For 17 crystals that contain sulfur, the minimum direct gaps were calculated with HSE06, using VASP. The results are given in the following table. Before these calculations, the structures were relaxed with r2SCAN, which is not the method used here. Unlike the other columns, the mean atomic mass was not calculated but derived from the formula.

| crystal | structure | mean atomic mass (u) | minimum direct gap (eV) |
|---|---|---|---|
| Zn2Cd2TeS3 | P3m1 | 72 | 0.4 |
| K2LiVS4 | Fddd | 33 | 2.6 |
| Zn3HgSeS3 | P3m1 | 71 | 1.9 |
| SiS2 | I-42d | 31 | 4.4 |
| Cd2Pb2TeS3 | R3m | 108 | 1.5 |
| Y4Sb2S3 | P-43m | 77 | 0.5 |
| TaCu3Se2S2 | Cmm2 | 74 | 3.2 |
| Mg2Zn2SeS3 | P3m1 | 44 | 3.0 |
| Cd6Te3Se2S | P3m1 | 104 | 1.0 |
| LiAlS2 | P6_3/mmc | 25 | 3.3 |
| Cd2Ag4GeSnS8 | Pm | 69 | 1.6 |
| ScCuS2 | P-4m2 | 43 | 3.1 |
| Zn3TeS2 | P3m1 | 65 | 1.3 |
| Tl3AsS3 | R3m | 112 | 1.7 |
| Zn5CdSe2S4 | P3m1 | 60 | 2.5 |
| Nb2S5 | C2/c | 49 | 1.0 |
| SiS2 | C222_1 | 31 | 3.8 |

As a tendency, the crystals whose mean atomic mass is higher show a smaller minimum direct gap. Against the tendency, TaCu3Se2S2 shows a higher mean atomic mass than Nb2S5 (74 u against 49 u) together with a larger minimum direct gap (3.2 eV against 1.0 eV).

A further exception concerns Tl3AsS3 and Zn2Cd2TeS3. Tl3AsS3 has the higher mean atomic mass of the two (112 u against 72 u), yet its minimum direct gap is larger than that of Zn2Cd2TeS3 (1.7 eV against 0.4 eV). The largest minimum direct gap in the table is that of SiS2 (I-42d), at 4.4 eV, and the smallest is that of Zn2Cd2TeS3, at 0.4 eV. A mean minimum direct gap of 1.1 eV is found for the 4 crystals that contain tellurium, and one of 2.5 eV for the others.